**Calculated volume per atom and density of states near the Fermi level for crystals that contain tantalum**

None of the numbers in this table were measured. They are the volume per atom and density of states near the Fermi level of 14 crystals that contain tantalum, computed with r2SCAN in the unnamed code.

| crystal | volume per atom (Å³) | DOS within 0.2 eV of the Fermi level (states/eV per atom) |
|---|---|---|
| TaNb7 (I4/mmm) | 18.0 | 1.45 |
| Ta2Ag (Cmmm) | 17.6 | 0.83 |
| Hf2TaSi2 (P4/mbm) | 17.1 | 0.34 |
| TaGe (Cmcm) | 16.7 | 0.57 |
| TaWMo (P3m1) | 16.4 | 0.44 |
| TaV2MoSi4 (Pmm2) | 14.1 | 0.54 |
| TaAlMoC (P6_3mc) | 13.8 | 0.39 |
| TaNbN2 (P3m1) | 13.0 | 0.22 |
| TaO2 (P4_2/mnm) | 11.7 | 0.37 |
| ZrTa4C5 (C2/m) | 11.4 | 0.27 |
| Ta2CrB2 (P4/mbm) | 11.3 | 0.27 |
| TiTaNbC3 (P3m1) | 10.9 | 0.31 |
| TaSi3C4 (Cm) | 10.8 | 0.28 |
| Ta2NbRuN4 (Pmm2) | 10.7 | 0.41 |

Crystals with a larger volume per atom tend to have a higher density of states near the Fermi level as well. One exception is TaNbN2. Its volume per atom of 13.0 Å³ is larger than the 10.7 Å³ of Ta2NbRuN4, but its density of states near the Fermi level, at 0.22 states/eV per atom, is lower than that of Ta2NbRuN4, at 0.41 states/eV per atom. The density of states near the Fermi level ranges from 0.22 states/eV per atom for TaNbN2 up to 1.45 states/eV per atom for TaNb7. It is worth keeping in mind that such calculations cannot tell whether every one of these crystals can be produced. Some of them are known only from theory.